The distance to the site's neighbours and change in volume per atom given here for 8 point defects in crystals that contain zirconium are results of rev-vdW-DF2 calculations carried out with VASP.

```
crystal    crystal structure                                             defect  mean distance to neighbours (Å)  change in volume (%)
ZrTi2S6                P-3m1                                           16.7% Br                             2.76                 1.377
Zr2Te3Se                P3m1  8.33% I, −0.5% biaxial strain in the (0001) plane                             2.99                 1.331
ZrHfSe2S2              P-3m1                         Bi-doped, cell of 24 atoms                             2.73                 1.253
ZrHf4Se10              P-3m1                                             10% Sb                             3.03                 0.763
Zr2TiVS8               P-3m1                         Se-doped, cell of 36 atoms                             2.58                 0.681
ZrHf4S10                C2/m                                             10% As                             2.72                -0.623
ZrPtTe2S2                 Pm                         Se-doped, cell of 24 atoms                             2.57                -1.415
ZrSnSeS3                P3m1                          P-doped, cell of 24 atoms                             2.59                -1.885
```

Where the distance to the site's neighbours is larger, the change in volume per atom is usually larger too. An exception is ZrHf4Se10 with 10% Sb: its distance to the site's neighbours is larger than that of ZrTi2S6 with 16.7% Br (3.03 Å against 2.76 Å), yet its change in volume per atom is smaller (0.763 % against 1.377 %). Averaged over the 4 crystals that contain selenium, the distance to the site's neighbours is 2.83 Å. Over the other crystals it is 2.66 Å. Despite almost equal values of distance to the site's neighbours, 2.58 Å for Se-doped Zr2TiVS8 and 2.59 Å for P-doped ZrSnSeS3, the change in volume per atom is 0.681 % for the one and -1.885 % for the other. A distance to the site's neighbours of 3.03 Å is calculated for ZrHf4Se10 with 10% Sb, the largest value in the table. The smallest, 2.57 Å, belongs to Se-doped ZrPtTe2S2.